Below are calculated volume per atom and minimum direct gap for 9 crystals of two elements. The calculations used PBE+D3+SOC and ran in SIESTA 5.4.2.

```
crystal              volume per atom (Å³)  minimum direct gap (eV)
TeI2 (rutile)                       45.86                    0.189
AlSb (zinc blende)                  29.89                    1.296
AlAs (zinc blende)                  23.38                    1.951
CdI2 (P6_3mc)                       36.28                    2.166
K2Se (antifluorite)                 37.81                    2.253
CdBr2 (P6_3mc)                      29.13                    2.772
AlP (zinc blende)                   20.75                    3.376
CdCl2 (P6_3mc)                      25.09                    3.598
AlN (zinc blende)                   10.56                    4.234
```

At the top for volume per atom stands TeI2, with 45.86 Å³. At the bottom stands AlN, with 10.56 Å³. Crystals with a larger minimum direct gap mostly have a smaller volume per atom. The rule is not strict, though. The tendency does not hold for K2Se and AlSb. With 2.253 eV against 1.296 eV, K2Se has the larger minimum direct gap, but with 37.81 Å³ against 29.89 Å³, its volume per atom is larger. A further case involves CdBr2 and AlAs. With a minimum direct gap of 2.772 eV, CdBr2 is ahead of AlAs, which has 1.951 eV. But the volume per atom of CdBr2 comes to 29.13 Å³, and that of AlAs to 23.38 Å³. So the volume per atom of CdBr2 is larger. The series CdCl2 25.09 Å³, CdBr2 29.13 Å³, CdI2 36.28 Å³ swaps one element for the next one down its group. The volume per atom increases at each step.